In the following table, 10 crystals that contain lead are compared by their elastic constant C12 and elastic constant C33, as calculated with MACE-MPA-0 in MACE.

| crystal | C12 (GPa) | C33 (GPa) |
|---|---|---|
| Fe2SnPb (P-6m2) | 82 | 187.3 |
| Ag2SnPbO4 (P-6m2) | 83 | 123.5 |
| Li4PbN2 (I4_1/amd) | 23 | 109.2 |
| Pt3SnPbTeS (R3m) | 51 | 103.3 |
| Zn5PbSe3S3 (P3m1) | 48 | 103.2 |
| Ge5Pb2C (P3m1) | 36 | 98.5 |
| CoAuPb4 (I422) | 51 | 87.5 |
| SiGePb (P3m1) | 39 | 79.6 |
| ZrPb2O6 (P-3m1) | 73 | 77.8 |
| HfCuPbO4 (I4mm) | 147 | 37.0 |

Within this set, the elastic constant C12 does not follow the elastic constant C33 in any recognizable way. For the 3 crystals that contain tin, the mean elastic constant C33 comes to 138.0 GPa, whereas the other crystals average 84.7 GPa.